RPBE calculations in GPAW 26.7.0 supplied the densities of states near the Fermi level of the 10 crystals that contain boron in the following table. No relaxation was performed at this stage. The structures had already been relaxed with PBEsol. Mean atomic masses were obtained from the formulae rather than computed.

```
crystal	structure	mean atomic mass (u)	DOS within 0.2 eV of the Fermi level (states/eV per atom)
B2AsN	R3m	27.64	0.05
AlB2	P6/mmm	16.20	0.12
TiB2	P6/mmm	23.16	0.13
LaB2C2	P4/mbm	36.91	0.19
B2SbN	R3m	39.35	0.20
LiB2C4	Amm2	10.94	0.22
TaB2	P6/mmm	67.52	0.33
NbB2	P6/mmm	38.18	0.33
MoB2	P6/mmm	39.19	0.49
HfTiB2	P4/mmm	61.99	0.57
```

On the whole, the density of states near the Fermi level is higher where the mean atomic mass is higher. The tendency fails for B2AsN relative to LiB2C4: the mean atomic mass is higher for B2AsN (27.64 u, as against 10.94 u), whereas the density of states near the Fermi level is lower (0.05 states/eV per atom, as against 0.22 states/eV per atom). B2SbN and NbB2 likewise depart from the tendency. With 39.35 u against 38.18 u, B2SbN has the higher mean atomic mass, but its density of states near the Fermi level (0.20 states/eV per atom) is lower than that of NbB2 (0.33 states/eV per atom). No crystal in the table exceeds HfTiB2 in density of states near the Fermi level (0.57 states/eV per atom), and none falls below B2AsN (0.05 states/eV per atom). B2SbN and MoB2 are close in mean atomic mass, at 39.35 u and 39.19 u, yet distinctly apart in density of states near the Fermi level, at 0.20 states/eV per atom and 0.49 states/eV per atom.